Listed in the table are the band gaps of 8 crystals of two elements, computed with r2SCAN0 using the VASP code. Unlike the other columns, the mean atomic mass needs no calculation of this kind, since it is fixed by the formula.

\begin{tabular}{lrrr}
\hline
crystal & structure & band gap (eV) & mean atomic mass (u) \\
\hline
CsCl & CsCl type & 7.7 & 84 \\
AgBr & rock salt & 3.1 & 94 \\
HgTe & zinc blende & 0.7 & 164 \\
BaTe & rock salt & 3.2 & 132 \\
BaS & zinc blende & 4.5 & 85 \\
KBr & rock salt & 6.7 & 60 \\
GaSb & zinc blende & 2.0 & 96 \\
CdS & zinc blende & 3.1 & 72 \\
\hline
\end{tabular}

The band gap is largest for CsCl (7.7 eV) and smallest for HgTe (0.7 eV). The mean atomic mass runs against the band gap here. In most pairs of crystals, the one with the larger band gap has the lower mean atomic mass. Look at BaS and CdS to see that the rule is not strict: BaS has a larger band gap (4.5 eV against 3.1 eV), but a higher mean atomic mass (85 u against 72 u). Averaged over the 4 crystals that have the zinc-blende structure, the band gap is 2.6 eV. For the remaining crystals the average is 5.2 eV.